# Crystals of space group R-3, calculated effective electron mass and density

This record gives calculated effective electron mass and density for 9 crystals of space group R-3. The calculations were run in VASP 6.6.1 with PBE.

```
crystal     electron mass (mₑ)  density (g/cm³)
TaHO3                    0.723             6.18
ScIn3O6                  0.250             6.22
MgCdC2S6                 0.507             2.97
Ba2TaSbS6                0.171             4.94
Li2NbAsO6                0.728             4.67
Al2O3                    0.381             3.68
Tl6TeO6                  0.465             7.87
MoPbH2O6                 0.678             6.85
MgCu2Si2O6               0.572             3.73
```

The highest density in the table belonged to Tl6TeO6, at 7.87 g/cm³, and the lowest to MgCdC2S6, at 2.97 g/cm³. Sorting the entries by density did not bring any order into the effective electron mass. TaHO3 (6.18 g/cm³) and ScIn3O6 (6.22 g/cm³) were nearly equal in density. The effective electron mass, however, was 0.723 mₑ for TaHO3 and 0.250 mₑ for ScIn3O6.

PBE usually gave volumes slightly larger than measured, and therefore densities slightly too low. The results said nothing about whether all of these crystals could be made. Several were purely hypothetical.